### Crystals that contain tin: volume per atom, transverse speed of sound and Poisson's ratio

Below are 9 crystals that contain tin with their volume per atom, transverse speed of sound and Poisson's ratio, each calculated with r2SCAN using the unnamed plane-wave code.

\begin{tabular}{lrrrr}
\hline
crystal & structure & volume per atom (Å³) & transverse speed of sound (km/s) & Poisson's ratio \\
\hline
SiGe6Sn4C & Cm & 23.999 & 2.8 & 0.2311 \\
Ge3Sn2C & Imm2 & 22.169 & 2.8 & 0.2379 \\
Ni2CuSn3 & R-3c & 17.441 & 2.4 & 0.3143 \\
Si2SnC & P31m & 17.406 & 4.2 & 0.2191 \\
SiSn3C4 & P-43m & 14.424 & 4.2 & 0.2186 \\
V6SiSn & Pm-3 & 13.910 & 2.8 & 0.3731 \\
Ni3Cu3Sn2 & P-6m2 & 13.195 & 2.4 & 0.3370 \\
PdSnH6 & R-3 & 11.410 & 2.2 & 0.0106 \\
Ti2GeSnO8 & Immm & 10.562 & 4.6 & 0.2834 \\
\hline
\end{tabular}

No clear trend links Poisson's ratio and volume per atom across these crystals. SiGe6Sn4C has the largest volume per atom in the table (23.999 Å³), and Ti2GeSnO8 has the smallest (10.562 Å³).